For 9 films that contain germanium we calculated the mean nearest-neighbour distance and density of states near the Fermi level with LDA, running the unnamed code, and the results are summarised below.

```
crystal          crystal structure                    film  mean nearest-neighbour distance (Å)  DOS within 0.2 eV of the Fermi level (states/eV per atom)
CaGe(001)                     Cmcm                  15.7 Å                                 2.78                                                      0.239
Ni4PdSi2Ge(100)                  –  9 Å, Pd at the surface                                 2.28                                                      0.489
LaCo2Ge(11-20)                R-3m                   4.0 Å                                 2.28                                                      0.963
GeSn(10-10)              NiAs type                  10.1 Å                                 2.77                                                      0.433
NiPdGe2(010)                Pmc2_1                  17.8 Å                                 2.37                                                      0.399
TaGeC2(10-10)               P6_3mc                  11.3 Å                                 1.97                                                      0.310
CaLaGe2(001)                     –  8 Å, La at the surface                                 2.79                                                      0.449
Ni2SiGe(100)                  P2_1                   4.5 Å                                 2.30                                                      0.413
WSiGe(010)                    Cmmm                  11.9 Å                                 2.56                                                      0.449
```

The values give no clear sign that density of states near the Fermi level and mean nearest-neighbour distance are connected in this set. At the top end, LaCo2Ge(11-20) reaches a density of states near the Fermi level of 0.963 states/eV per atom, and at the bottom end CaGe(001) has 0.239 states/eV per atom.